Band gap and mean nearest-neighbour distance of crystals that contain magnesium

We consider 13 crystals that contain magnesium. Their band gap and mean nearest-neighbour distance were calculated at the rVV10 level with VASP 6.6.1 and are listed in the table.

\begin{tabular}{lrrr}
\hline
crystal & structure & band gap (eV) & mean nearest-neighbour distance (Å) \\
\hline
MgPd & CsCl type & 0.000 & 2.77 \\
MgTiO3 & I4/mcm & 2.041 & 2.01 \\
Mg3BeC8 & Immm & 2.494 & 1.53 \\
Mg3BN3 & P4/mmm & 0.235 & 1.76 \\
MgAg & CsCl type & 0.000 & 2.89 \\
MgCl2 & P4/mmm & 2.080 & 2.38 \\
MgSc & CsCl type & 0.000 & 3.10 \\
MgSnO3 & I4/mcm & 1.247 & 2.10 \\
MgPb3O4 & P4/mmm & 0.000 & 2.26 \\
MgPbSe2 & P3m1 & 0.834 & 2.69 \\
MgGe3O4 & Amm2 & 1.291 & 2.01 \\
Mg3Sb2As4 & P-43m & 0.000 & 2.77 \\
MgSnS2 & P4/mmm & 0.000 & 2.81 \\
\hline
\end{tabular}

A larger band gap is mostly accompanied by a smaller mean nearest-neighbour distance in this set, though not in every case. MgCl2 runs against this trend. Its band gap is larger than that of Mg3BN3 (2.080 eV against 0.235 eV), yet its mean nearest-neighbour distance is larger (2.38 Å against 1.76 Å).